The maximum gap near the Fermi level and maximum shift of a host atom shown below were not measured but calculated, with r2SCAN in the unnamed code, for 18 point defects in crystals that contain strontium.

| crystal | crystal structure | defect | max. gap near the Fermi level (eV) | max. shift of a host atom (Å) |
|---|---|---|---|---|
| BaSrCd4P4 | C2/m | Cu interstitial, cell of 31 atoms | 0.81 | 0.239 |
| SrSnS3 | Pnma | Sn-on-S antisite (next to 1 Sn), cell of 40 atoms | 0.25 | 0.409 |
| Sr3GeO5 | P-43m | O interstitial, cell of 37 atoms | 3.03 | 0.141 |
| BaSrZrTiO6 | F-43m | Zr-on-Ba antisite, cell of 40 atoms | 2.81 | 0.106 |
| SrN6 | Fddd | O interstitial, cell of 57 atoms | 2.59 | 0.795 |
| SrTa2O6 | P4/mmm | Sr interstitial, cell of 37 atoms | 2.97 | 0.112 |
| SrSO3 | P2_1/m | Li interstitial, cell of 31 atoms | 4.49 | 0.263 |
| Sr2ZrCu2Se5 | C2/m | Cu vacancy, cell of 29 atoms | 0.28 | 0.122 |
| SrCaCd4P4 | C2/m | Cd vacancy (site 1 of 2), cell of 29 atoms | 1.30 | 0.254 |
| Sr3As2O8 | R-3m | O vacancy (2-fold site), cell of 51 atoms | 4.03 | 0.262 |
| SrLu2O4 | Cmcm | Kr interstitial, cell of 29 atoms | 2.67 | 1.902 |
| Sr2ZrTiO6 | I4/m | Zr-on-Sr antisite, cell of 40 atoms | 3.20 | 0.819 |
| Sr4SnO6 | R-3c | Sr interstitial, cell of 45 atoms | 2.02 | 1.203 |
| SrSc2O4 | Cmcm | O vacancy (next to 4 Sc), cell of 41 atoms | 2.36 | 0.064 |
| NaSrIn3P4 | P-43m | In-on-Sr antisite, cell of 36 atoms | 0.50 | 0.266 |
| SrSb2O6 | P-31m | O vacancy, cell of 26 atoms | 2.09 | 0.175 |
| Na2SrCdSb2 | Pmc2_1 | Cd vacancy, cell of 23 atoms | 0.72 | 0.284 |
| BaSrHf2O6 | Cmmm | O interstitial, cell of 31 atoms | 2.63 | 0.532 |

Reading down the column, we find that the maximum gap near the Fermi level is largest for the Li interstitial in SrSO3, at 4.49 eV, and smallest for the Sn-on-S antisite in SrSnS3, at 0.25 eV. If we compare the maximum shift of a host atom with the maximum gap near the Fermi level, no clear pattern appears in these data. The O vacancy in Sr3As2O8 and the In-on-Sr antisite in NaSrIn3P4 are close in maximum shift of a host atom, at 0.262 Å and 0.266 Å, but they differ clearly in maximum gap near the Fermi level, which is 4.03 eV for the O vacancy in Sr3As2O8 and 0.50 eV for the In-on-Sr antisite in NaSrIn3P4.